### Maximum shift of a host atom and outward shift of the neighbours of point defects in crystals that contain tellurium

For 11 point defects in crystals that contain tellurium, we calculated maximum shift of a host atom and outward shift of the neighbours with r2SCAN+rVV10 in the unnamed code. The results are in the table.

```
crystal      crystal structure                                             defect  max. shift of a host atom (Å)  mean outward shift of neighbours (Å)
Mo2Te3Se                  P3m1  Se-on-Te antisite (site 1 of 3), cell of 24 atoms                          0.042                                 -0.04
GeBiSbTe4                  R3m                Te-on-Bi antisite, cell of 28 atoms                          0.238                                  0.02
ScGeSbTe4                  R3m                Sc-on-Sb antisite, cell of 28 atoms                          0.230                                 -0.13
Zr4Te3Se3S2               P3m1         Se vacancy (site 3 of 3), cell of 47 atoms                          0.700                                  0.29
SnPb5Te4S2                  Pm  Pb-on-Te antisite (site 3 of 4), cell of 24 atoms                          0.103                                 -0.01
Pb7TeSeS5                  R3m         Pb vacancy (site 4 of 7), cell of 41 atoms                          0.149                                  0.08
Ga2GeSb2Te7               P3m1         Te vacancy (site 1 of 7), cell of 35 atoms                          0.242                                  0.02
MoTeS                       Cm          S vacancy (site 3 of 3), cell of 26 atoms                          0.076                                 -0.01
WMoTe3S                   P3m1                  S-on-W antisite, cell of 24 atoms                          0.250                                  0.13
W4Te7Se                     Cm  Se-on-Te antisite (site 3 of 7), cell of 24 atoms                          0.057                                 -0.06
BiSb3Te5Se                 R3m  Te-on-Sb antisite (site 1 of 3), cell of 30 atoms                          0.227                                  0.03
```

In outward shift of the neighbours, the Sc-on-Sb antisite in ScGeSbTe4 sits at the bottom with -0.13 Å. The Se vacancy in Zr4Te3Se3S2 sits at the top with 0.29 Å. Where the outward shift of the neighbours is larger, the maximum shift of a host atom is usually larger too. Compare the S vacancy in MoTeS and the Sc-on-Sb antisite in ScGeSbTe4. The S vacancy in MoTeS has a larger outward shift of the neighbours (-0.01 Å, against -0.13 Å for the Sc-on-Sb antisite in ScGeSbTe4), but a smaller maximum shift of a host atom (0.076 Å, against 0.230 Å).